### Crystals that contain oxygen: elastic constant C11, elastic constant C33 and shear modulus

For 19 crystals that contain oxygen, the table reports the elastic constant C11, elastic constant C33 and shear modulus. These are calculated values: MACE was used with MACE-MPA-0+D3(BJ) throughout.

```
crystal             C11 (GPa)  C33 (GPa)  shear modulus (GPa)
Sr2HfTiO6 (P4/mmm)        313      343.1                  106
Ba2Ti3PbO9 (P-3m1)        326      334.8                  104
Sr3ZrTi2O9 (P-3m1)        304      277.4                  101
YAl3O6 (R-3)              367      309.4                   94
Zr3HfO8 (R-3m)            364      306.9                   91
ScGaO3 (R3c)              319      242.2                   79
Lu2ScGaO6 (P-6m2)         261      227.3                   75
Ce3ZrO8 (P4/mmm)          281      394.4                   71
ScAlIn2O6 (P-6m2)         255      265.9                   70
TaNbAg2O6 (R-3)           289      258.3                   69
Lu2GaBiO6 (P-6m2)         235      185.0                   46
GaInCu2O4 (P-3m1)         177      360.4                   42
Sr3Si6N2O12 (P-3)         164      104.8                   40
Zn4SiGeO8 (I-4)           148      168.7                   38
Ba3SnO5 (I4/mcm)           98      118.6                   31
Y4As2O3 (P-6m2)           146      195.4                   21
CsCdP3O6 (R3)              37      118.3                   15
SnCO4 (I-4)                81       36.2                   13
AgIO4 (I-42m)              40        8.0                    5
```

- There is a tendency, with some exceptions, for the shear modulus to be higher in crystals where the elastic constant C11 is higher.
- YAl3O6 and Sr2HfTiO6 go against this tendency. The elastic constant C11 of YAl3O6 (367 GPa) is higher than that of Sr2HfTiO6 (313 GPa), yet its shear modulus (94 GPa) is lower than the shear modulus of Sr2HfTiO6 (106 GPa).
- Averaged over the 3 crystals that contain titanium, the shear modulus is 104 GPa. For the remaining crystals the mean is 50 GPa.
- The shear modulus ranges from 5 GPa for AgIO4 to 106 GPa for Sr2HfTiO6.